### Point defects in crystals that contain tin: distance to the site's neighbours and change in volume per atom

We start from a table of 7 point defects in crystals that contain tin. For each one it gives the distance to the site's neighbours and change in volume per atom, as calculated with MACE-MPA-0+D3(BJ) in MACE.

```
crystal    crystal structure                      defect  mean distance to neighbours (Å)  change in volume (%)
SnSiO4                    P2                    4.17% Cl                             2.16                   4.3
Mg2SiSnO6                 R3  Sb-doped, cell of 40 atoms                             2.00                   3.3
PtSnS4                  P3m1   P-doped, cell of 24 atoms                             2.37                   0.8
HfSnS4                  P3m1                     2.78% P                             2.53                  -0.3
SnSbPS6                   R3  In-doped, cell of 36 atoms                             2.67                  -0.5
SnO2                  rutile                      25% Pd                             2.04                  -2.2
GeSn2N4                   Pm                    12.5% Al                             1.90                  -4.5
```

In this table, the change in volume per atom and the distance to the site's neighbours show no clear relation. The change in volume per atom ranges from -4.5 % for GeSn2N4 with 12.5% Al up to 4.3 % for SnSiO4 with 4.17% Cl. Of the crystals in the table, 3 contain oxygen. Their mean change in volume per atom is 1.8 %, compared with -1.1 % for all the others.